### Results for crystals of space group R-3: mean nearest-neighbour distance, elastic constant C33 and elastic constant C11

We calculated the mean nearest-neighbour distance, elastic constant C33 and elastic constant C11 of 6 crystals of space group R-3 with PBE, using GPAW 26.7.0, and collect the values below. The mean atomic mass listed here is derived from the formula rather than calculated.

\begin{tabular}{lrrrr}
\hline
crystal & mean nearest-neighbour distance (Å) & mean atomic mass (u) & C33 (GPa) & C11 (GPa) \\
\hline
CdSnS3 & 2.57 & 65 & 80.0 & 109.3 \\
La2TiPbO6 & 2.13 & 63 & 137.8 & 196.6 \\
ZnSiO3 & 1.84 & 28 & 278.8 & 400.4 \\
RbAsF6 & 1.93 & 34 & 24.8 & 18.3 \\
Si & 2.37 & 28 & 136.5 & 176.6 \\
MgTiSe3 & 2.59 & 62 & 93.7 & 96.8 \\
\hline
\end{tabular}

The table shows a tendency for the elastic constant C33 to rise along with the elastic constant C11. Compare CdSnS3 and MgTiSe3: the elastic constant C11 is 109.3 GPa for CdSnS3 and 96.8 GPa for MgTiSe3, while the elastic constant C33 is 80.0 GPa and 93.7 GPa. Against the tendency, the elastic constant C33 of CdSnS3 is lower. ZnSiO3 reaches the highest elastic constant C11 in the table (400.4 GPa), while RbAsF6 has the lowest (18.3 GPa).